Density of states near the Fermi level, maximum shift of a host atom and outward shift of the neighbours calculated for point defects in crystals that contain carbon

Listed below are 15 point defects in crystals that contain carbon together with their density of states near the Fermi level, maximum shift of a host atom and outward shift of the neighbours. These quantities were computed at the r2SCAN level, and VASP was used for all calculations.

| crystal | crystal structure | defect | DOS within 0.4 eV of the Fermi level (states/eV per atom) | max. shift of a host atom (Å) | mean outward shift of neighbours (Å) |
|---|---|---|---|---|---|
| TiTa2NbC4 | R3m | Ti vacancy, cell of 31 atoms | 0.283 | 0.078 | 0.1 |
| Si4Ge2SnC3 | P3m1 | C vacancy (site 2 of 3), cell of 29 atoms | 0.179 | 1.306 | -0.2 |
| Zr2CS | P6_3/mmc | Zr-on-C antisite, cell of 32 atoms | 0.300 | 0.387 | 0.2 |
| ZrHf2CN2 | P-3m1 | Zr-on-Hf antisite, cell of 24 atoms | 0.273 | 0.034 | 0.0 |
| HfNbAlC | P-3m1 | Al vacancy, cell of 31 atoms | 0.412 | 0.090 | 0.0 |
| Si3Ge2Sn2C3 | P3m1 | Si-on-C antisite (site 2 of 3), cell of 30 atoms | 0.070 | 0.385 | 0.4 |
| ZrNbCN | R3m | Nb vacancy, cell of 27 atoms | 0.249 | 0.138 | 0.1 |
| Ge3C | R3m | Ge vacancy (next to 1 C), cell of 27 atoms | 0.144 | 0.510 | 0.1 |
| MoSi2C3 | P3m1 | C-on-Mo antisite (site 1 of 2), cell of 48 atoms | 0.241 | 0.572 | -0.4 |
| HfTa2C3 | I4/mmm | Hf-on-Ta antisite, cell of 30 atoms | 0.263 | 0.035 | 0.0 |
| TiTaC | P3m1 | Ti-on-Ta antisite, cell of 27 atoms | 0.710 | 0.023 | 0.0 |
| TiNbC2 | R-3m | Nb-on-Ti antisite, cell of 28 atoms | 0.310 | 0.021 | 0.0 |
| HfNbCN | R3m | Nb-on-Hf antisite, cell of 28 atoms | 0.310 | 0.031 | 0.0 |
| ZrC | rock salt | Zr vacancy, cell of 53 atoms | 0.220 | 0.117 | 0.1 |
| Zr3Ta3Al2C4 | P-3m1 | Ta vacancy (6-fold site), cell of 35 atoms | 0.354 | 0.113 | 0.1 |

On the whole, crystals with a larger maximum shift of a host atom are found to have a lower density of states near the Fermi level. A deviation is observed for the Ta vacancy in Zr3Ta3Al2C4 compared with the Zr-on-Hf antisite in ZrHf2CN2. Its maximum shift of a host atom is larger (0.113 Å against 0.034 Å), but its density of states near the Fermi level (0.354 states/eV per atom) is higher than that of the Zr-on-Hf antisite in ZrHf2CN2 (0.273 states/eV per atom).

The trend is not followed by the Zr-on-C antisite in Zr2CS and the Hf-on-Ta antisite in HfTa2C3 either. With 0.387 Å, the Zr-on-C antisite in Zr2CS has the larger maximum shift of a host atom of the two (compared with 0.035 Å for the Hf-on-Ta antisite in HfTa2C3), but its density of states near the Fermi level of 0.300 states/eV per atom is higher than that of the Hf-on-Ta antisite in HfTa2C3, 0.263 states/eV per atom. The density of states near the Fermi level ranges from 0.070 states/eV per atom for the Si-on-C antisite in Si3Ge2Sn2C3 to 0.710 states/eV per atom for the Ti-on-Ta antisite in TiTaC.